## Table of elastic constant C44, elastic constant C12 and Poisson's ratio for crystals that contain oxygen

The following table holds calculated values of the elastic constant C44, elastic constant C12 and Poisson's ratio for 15 crystals that contain oxygen. The calculations were done with MACE-MPA-0 in MACE 0.3.16. The mean atomic mass is not a result of the calculations but follows directly from the formula.

<table>
<tr><th>crystal</th><th>C44 (GPa)</th><th>C12 (GPa)</th><th>mean atomic mass (u)</th><th>Poisson's ratio</th></tr>
<tr><td>Zr2Hf2NbO10 (R-3m)</td><td>164.8</td><td>160</td><td>52.82</td><td>0.3307</td></tr>
<tr><td>Al3GaO6 (R3)</td><td>116.5</td><td>159</td><td>24.67</td><td>0.2610</td></tr>
<tr><td>Hf2AlCuO6 (R3)</td><td>59.4</td><td>153</td><td>54.35</td><td>0.3220</td></tr>
<tr><td>Ta2ZnO6 (P4_2/mnm)</td><td>75.5</td><td>142</td><td>58.14</td><td>0.3007</td></tr>
<tr><td>CoNi2TeO6 (R3)</td><td>56.3</td><td>133</td><td>39.99</td><td>0.3233</td></tr>
<tr><td>La2ReO5 (P4/n)</td><td>51.8</td><td>99</td><td>68.00</td><td>0.3283</td></tr>
<tr><td>NaLuO2 (I4_1/amd)</td><td>67.9</td><td>99</td><td>57.49</td><td>0.2324</td></tr>
<tr><td>Ba2TaGaO6 (P4/mmm)</td><td>94.3</td><td>93</td><td>62.13</td><td>0.2475</td></tr>
<tr><td>NaLi6BiO6 (R-3m)</td><td>33.7</td><td>70</td><td>26.40</td><td>0.3453</td></tr>
<tr><td>YCuO2 (R-3m)</td><td>20.7</td><td>70</td><td>46.11</td><td>0.3568</td></tr>
<tr><td>SrMgO2 (P4/mmm)</td><td>73.2</td><td>55</td><td>35.98</td><td>0.2200</td></tr>
<tr><td>ScInO3 (cubic perovskite)</td><td>28.3</td><td>54</td><td>41.55</td><td>0.3232</td></tr>
<tr><td>K2SrSb2O7 (I4/mmm)</td><td>32.9</td><td>36</td><td>43.44</td><td>0.1958</td></tr>
<tr><td>NaLaSO (P4/nmm)</td><td>22.2</td><td>32</td><td>52.49</td><td>0.2856</td></tr>
<tr><td>SbBrO2 (P4/mmm)</td><td>19.7</td><td>1</td><td>58.42</td><td>0.2398</td></tr>
</table>

A tendency can be seen for the elastic constant C44 to be higher where the elastic constant C12 is higher. Against this tendency, Hf2AlCuO6 has a higher elastic constant C12 than Ba2TaGaO6 (153 GPa against 93 GPa) and still a lower elastic constant C44 (59.4 GPa against 94.3 GPa). The elastic constant C12 is highest for Zr2Hf2NbO10 (160 GPa) and lowest for SbBrO2 (1 GPa).